Table contents: static permittivity, refractive index, maximum zone-centre phonon frequency without LO shift and minimum direct gap of 9 crystals of three elements, from PBEsol calculations performed with VASP 6.6.1.

```
crystal	structure	static relative permittivity	long-wavelength refractive index	max. phonon at Γ, no LO shift (cm⁻¹)	minimum direct gap (eV)
SrCaF4	R-3m	7.9	1.517	324.2	7.048
AlAsO4	P3_221	5.3	1.658	996.2	4.021
Si3SnO8	Immm	26.6	1.932	911.8	3.522
Mg2TiO4	spinel	9.8	1.943	767.8	4.499
GaBN2	R3m	10.9	2.333	1067.4	3.311
Mg3ZnTe4	P-43m	8.8	2.514	272.4	1.837
CaIn2Te4	I-4	15.7	3.050	178.1	1.323
NbRuBi	half-Heusler	41.1	4.996	212.8	1.486
NbFeBi	half-Heusler	46.2	5.119	249.5	1.312
```

The minimum direct gap ranges from 1.312 eV for NbFeBi to 7.048 eV for SrCaF4. In most cases the minimum direct gap is smaller where the refractive index is higher. Mg2TiO4 deviates from this trend: its refractive index (1.943) exceeds that of AlAsO4 (1.658), yet its minimum direct gap (4.499 eV) is larger than that of AlAsO4 (4.021 eV).